### Crystals of three elements: densities

This entry holds the densities of 8 crystals of three elements, as calculated with LDA in the unnamed plane-wave code. The mean atomic mass column comes from the formulas, not from the calculations.

| crystal | mean atomic mass (u) | density (g/cm³) |
|---|---|---|
| RbAsO3 (cubic perovskite) | 41.7 | 6.2 |
| Sr2IrO4 (I4_1/acd) | 61.6 | 7.7 |
| YAgSb2 (P4/nmm) | 110.1 | 8.0 |
| Ga3AlN4 (P-43m) | 36.5 | 5.6 |
| ZnSnP2 (I-42d) | 61.5 | 4.7 |
| LaPd3S4 (Pm-3n) | 73.3 | 6.7 |
| LiFeP (P4/nmm) | 31.3 | 4.2 |
| Al2Ga3N5 (P3m1) | 33.3 | 5.2 |

Of all entries, YAgSb2 shows the highest density (8.0 g/cm³) and LiFeP the lowest (4.2 g/cm³). In most pairs of crystals, the one with the higher density also has the higher mean atomic mass. Ga3AlN4 and ZnSnP2 go against this tendency. Ga3AlN4 has the higher density (5.6 g/cm³ against 4.7 g/cm³), yet its mean atomic mass is lower (36.5 u against 61.5 u). Although ZnSnP2 has heavier atoms than Ga3AlN4, its density is lower. This comes entirely from the volume per atom, which is 21.7 Å³ for ZnSnP2 and 10.8 Å³ for Ga3AlN4. Density is mean atomic mass divided by that volume, so the extra room more than offsets the extra mass.